# Results for films with (010) faces: band gap, ionisation energy and electron affinity

Listed below are the band gap, ionisation energy and electron affinity of 8 films with (010) faces, each computed at the HSE06@PBE level with GPAW 26.7.0. All crystal structures had been relaxed with PBEsol before these calculations.

| crystal | crystal structure | film | band gap (eV) | ionisation energy (eV) | electron affinity (eV) |
|---|---|---|---|---|---|
| Rb4PdPtC4(010) | C2/m | 5.3 Å | 1.46 | 2.1 | 0.67 |
| LiLa2TaO6(010) | P2_1/c | 5.8 Å | 4.77 | 6.3 | 1.48 |
| Li3AuS2(010) | Ibam | 16.9 Å | 2.71 | 4.5 | 1.82 |
| PbF2(010) | Pnma | 7.7 Å | 5.70 | 7.6 | 1.94 |
| Cd3TeSeS(010) | Cm | 6.5 Å | 2.37 | 6.1 | 3.71 |
| AlIn2P3(010) | Cc | 12.2 Å | 1.88 | 5.8 | 3.93 |
| Al2GaP3(010) | Imm2 | 17.4 Å | 1.84 | 6.0 | 4.17 |
| HfSnO4(010) | Cmmm | 13.7 Å | 3.66 | 8.7 | 5.06 |

- Among these crystals, the band gap reached its maximum of 5.70 eV for PbF2(010) and its minimum of 1.46 eV for Rb4PdPtC4(010).
- In most cases, a larger band gap was accompanied by a higher ionisation energy.
- An exception was Li3AuS2(010), whose band gap of 2.71 eV exceeded the 1.84 eV of Al2GaP3(010), while its ionisation energy of 4.5 eV was lower than the 6.0 eV of Al2GaP3(010).